We calculated the work function and density of states near the Fermi level of 8 films that contain antimony with WC, using SIESTA, and collected the results in this table. Before these calculations, all structures had been relaxed with PBEsol.

```
crystal          crystal structure                     film  work function (eV)  DOS within 0.2 eV of the Fermi level (states/eV per atom)
Sn3Pb2Sb5(100)                   –  15 Å, Pb at the surface               3.972                                                      0.440
LaSb2(110)                    Cmce                    4.4 Å               4.129                                                      0.269
NbSb2(010)                    C2/m                    7.2 Å               4.299                                                      0.623
CuAuSb(010)                   Pmm2                   10.5 Å               4.552                                                      0.361
GaPt2Sb(100)                Pmn2_1                    5.7 Å               4.744                                                      0.560
CrSb(10-10)              NiAs type                   10.3 Å               4.775                                                      0.451
GeSb2Te4(10-11)               R-3m                    3.7 Å               4.859                                                      0.494
Rb2SbCl6(111)                    –  12 Å, Rb at the surface               5.081                                                      0.374
```

At 0.623 states/eV per atom, the density of states near the Fermi level of NbSb2(010) is the highest density of states near the Fermi level here. The lowest density of states near the Fermi level is that of LaSb2(110), at 0.269 states/eV per atom. Knowing the density of states near the Fermi level of a crystal here doesn't tell you much about its work function.